## Mean nearest-neighbour distance, effective electron mass and minimum direct gap calculated for crystals that contain boron

The table below gives the mean nearest-neighbour distance, effective electron mass and minimum direct gap for 7 crystals that contain boron. All values were obtained from PBEsol+D3 calculations carried out in SIESTA 5.4.2.

```
crystal,structure,mean nearest-neighbour distance (Å),electron mass (mₑ),minimum direct gap (eV)
SiBPN4,R3,1.503,1.50,4.4
BSbO4,P6_422,1.547,0.39,2.0
AlBN2,P-4m2,1.693,0.42,2.9
AlIn2BN4,I-4,1.784,0.22,1.6
MgB2Cl8,P-3m1,1.919,0.69,3.3
MgB2Br8,P-3m1,2.081,0.54,2.0
MgB2I8,P-3m1,2.307,0.38,0.8
```

The minimum direct gap ranges from 0.8 eV for MgB2I8 to 4.4 eV for SiBPN4. In general, the effective electron mass increases with the minimum direct gap, so that a larger minimum direct gap mostly goes along with a larger effective electron mass. Comparing AlBN2 and MgB2Br8 shows a deviation from this behaviour, since AlBN2 combines a larger minimum direct gap (2.9 eV against 2.0 eV) with an effective electron mass that is smaller (0.42 mₑ against 0.54 mₑ). Along the series MgB2Cl8 3.3 eV, MgB2Br8 2.0 eV, MgB2I8 0.8 eV, in which a single element is replaced by the next member down its group, the minimum direct gap decreases at every step.